The 14 crystals that contain silicon in the table below were calculated with PET-OMAD-S in UPET 0.3.1, and for each we give the minimum optical phonon frequency and Debye temperature.

| crystal | min. optical phonon at Γ (cm⁻¹) | elastic Debye temperature (K) |
|---|---|---|
| SiO2 (rutile) | 191.37 | 1147.4 |
| TiSi3O8 (Cmmm) | 150.57 | 1031.8 |
| GeSiC2 (P-4m2) | 279.49 | 853.7 |
| Si3GeC2 (C222) | 143.17 | 712.4 |
| V2WMoSi8 (Cmm2) | 132.83 | 671.8 |
| NbWMoSi6 (Fmm2) | 150.38 | 611.5 |
| Nb2WMoSi8 (Cmm2) | 120.89 | 600.9 |
| Si9Sn (Imm2) | 65.34 | 460.5 |
| SrCu2Si2 (I4/mmm) | 92.44 | 428.3 |
| Ti3SiS8 (R-3m) | 72.78 | 390.6 |
| Si5Sn3 (Pm) | 54.00 | 313.4 |
| CdSiAs2 (I-42d) | 43.84 | 286.8 |
| PdPtSi (Amm2) | 44.37 | 266.9 |
| HfNbSiGe (Pmm2) | 39.20 | 266.7 |

Of all the entries, GeSiC2 reaches the highest minimum optical phonon frequency (279.49 cm⁻¹), while HfNbSiGe has the lowest minimum optical phonon frequency (39.20 cm⁻¹). Broadly, where the minimum optical phonon frequency is higher, the Debye temperature is higher too.

The trend does not hold for GeSiC2 and SiO2. Although the minimum optical phonon frequency of GeSiC2 is higher (279.49 cm⁻¹ versus 191.37 cm⁻¹), its Debye temperature (853.7 K) is lower than that of SiO2 (1147.4 K). With a nearly equal minimum optical phonon frequency (150.57 cm⁻¹ versus 150.38 cm⁻¹), TiSi3O8 and NbWMoSi6 still have a markedly different Debye temperature, 1031.8 K versus 611.5 K. These results say nothing about whether every crystal here can be made. Some are known only from calculations.